For each of 13 chlorine-doped crystals, the table gives the distance to the site's neighbours, maximum gap near the Fermi level and change in volume per atom, computed with PBE using the CP2K 2026.2 code.

| crystal | crystal structure | defect | mean distance to neighbours (Å) | max. gap near the Fermi level (eV) | change in volume (%) |
|---|---|---|---|---|---|
| SiGeO4 | C2 | Cl-doped, cell of 36 atoms | 2.254 | 3.79 | 4.795 |
| CsAlO2 | Fd-3m | Cl-doped, cell of 32 atoms | 2.399 | 3.75 | 6.574 |
| PbSbS2Br | C2/m | Cl-doped, cell of 30 atoms | 3.030 | 0.98 | 2.380 |
| Ge2SnTe2Se | P3m1 | Cl-doped, cell of 24 atoms | 2.863 | 0.27 | -0.836 |
| Bi2SeO2 | I4/mmm | Cl-doped, cell of 25 atoms | 3.625 | 0.42 | 0.709 |
| PbS | I4/mmm | Cl-doped, −0.5% biaxial strain in the (001) plane, cell of 32 atoms | 3.117 | 0.23 | 0.428 |
| Mg3CdO4 | P4/mmm | Cl-doped, −1% biaxial strain in the (001) plane, cell of 32 atoms | 2.563 | 0.48 | 12.274 |
| LuY2ScO6 | P3m1 | Cl-doped, cell of 30 atoms | 2.862 | 3.75 | 12.451 |
| Pb3SeS2 | I4/mmm | Cl-doped, cell of 30 atoms | 3.208 | 0.41 | 1.174 |
| La2O3 | P-3m1 | Cl-doped, cell of 30 atoms | 2.776 | 3.53 | 3.900 |
| ZnCdSeS | Pmm2 | Cl-doped, cell of 32 atoms | 2.776 | 0.82 | 2.487 |
| Sr2ZrTiO6 | I4/m | Cl-doped, cell of 40 atoms | 2.438 | 2.58 | 3.169 |
| SnSiO4 | Cmmm | Cl-doped, cell of 24 atoms | 2.178 | 0.48 | 8.079 |

Where the change in volume per atom is larger, the maximum gap near the Fermi level is usually larger as well. The trend is not without exceptions. The change in volume per atom of Cl-doped Mg3CdO4 is larger than that of Cl-doped La2O3, 12.274 % compared with 3.900 %, but the maximum gap near the Fermi level of Cl-doped Mg3CdO4 is smaller: 0.48 eV against 3.53 eV. Another pair that goes against the trend is Cl-doped SnSiO4 and Cl-doped Sr2ZrTiO6. Although Cl-doped SnSiO4 has a larger change in volume per atom (8.079 %, against 3.169 % for Cl-doped Sr2ZrTiO6), its maximum gap near the Fermi level is smaller: 0.48 eV as opposed to 2.58 eV.